### Computed values: maximum zone-centre phonon frequency without LO shift and mean nearest-neighbour distance of crystals that contain silicon

This table holds calculated maximum zone-centre phonon frequency without LO shift and mean nearest-neighbour distance for 11 crystals that contain silicon. The method was HSE06, run in VASP 6.6.1. The mean atomic mass is not a calculated result. It follows directly from the formula.

```
crystal                    mean atomic mass (u)  max. phonon at Γ, no LO shift (cm⁻¹)  mean nearest-neighbour distance (Å)
SiGe (zinc blende)                         50.4                                421.75                                2.402
SiGe (P3m1)                                50.4                                422.51                                2.398
SiSn (P-3m1)                               73.4                                464.74                                2.533
SiGe (P-6m2)                               50.4                                475.27                                2.389
SiGe (P-3m1)                               50.4                                487.29                                2.384
BaSiO3 (cubic perovskite)                  42.7                                544.63                                2.043
SiPbO3 (cubic perovskite)                  56.7                                572.57                                2.004
SrSiO3 (cubic perovskite)                  32.7                                641.77                                1.978
SiC (P-3m1)                                20.0                                971.12                                1.817
HfSiO4 (I4_1/amd)                          45.1                               1033.97                                1.703
SiO2 (I-42d)                               20.0                               1164.33                                1.609
```

Crystals with a higher maximum zone-centre phonon frequency without LO shift tend to have a smaller mean nearest-neighbour distance. The rule is not strict. SiSn and SiGe (zinc blende) break the pattern. With 464.74 cm⁻¹ against 421.75 cm⁻¹, SiSn has the higher maximum zone-centre phonon frequency without LO shift. Its mean nearest-neighbour distance of 2.533 Å is larger than the 2.402 Å of SiGe (zinc blende).